# On the volume per atom and density of crystals of space group Pm-3m that contain germanium

The following table lists 12 crystals of space group Pm-3m that contain germanium together with their volume per atom and density, values that were obtained from PBE calculations carried out in VASP. It should be kept in mind that the mean atomic mass is determined by the formula and is not an outcome of the calculations.

```
crystal  volume per atom (Å³)  density (g/cm³)  mean atomic mass (u)
AlIr3Ge                  18.2             12.3                135.25
Pt3Ge5                   18.1             10.9                118.55
W2Ge3                    22.2              8.7                117.11
Cs2Ge3                   44.1              3.6                 96.74
TaGe4                    25.6              6.1                 94.29
KGe3Pb                   35.8              4.3                 92.84
Ti3PtGe                  21.8              6.3                 82.26
Ge3SnN                   29.1              4.0                 70.12
Co4Ge                    15.7              6.5                 61.67
Ge4BC3                   10.9              6.4                 42.17
Ca3GeN                   22.4              3.1                 41.37
KNa3Ge                   38.9              1.5                 36.14
```

Of all the crystals listed, Cs2Ge3 shows the largest volume per atom (44.1 Å³), while the smallest volume per atom belongs to Ge4BC3 (10.9 Å³). The volume per atom and the density tend to run in opposite directions here: a larger volume per atom usually goes together with a lower density.

An exception can be seen in AlIr3Ge compared with Ge4BC3, since AlIr3Ge has a larger volume per atom (18.2 Å³ as opposed to 10.9 Å³) but a higher density (12.3 g/cm³ as opposed to 6.4 g/cm³). That AlIr3Ge is denser than Ge4BC3 even though its atoms occupy more room is explained by their greater average mass: 135.25 u for AlIr3Ge, compared with 42.17 u for Ge4BC3. Likewise, KGe3Pb has a larger volume per atom than Ca3GeN, with 35.8 Å³ as opposed to 22.4 Å³, but its density is higher: 4.3 g/cm³ for KGe3Pb and 3.1 g/cm³ for Ca3GeN. Although KGe3Pb has the larger volume per atom, it is the denser of the two, because its atoms are heavier on average, with a mean atomic mass of 92.84 u against 41.37 u for Ca3GeN. Measured volumes are, as a rule, slightly smaller than those from PBE, and measured densities accordingly slightly higher.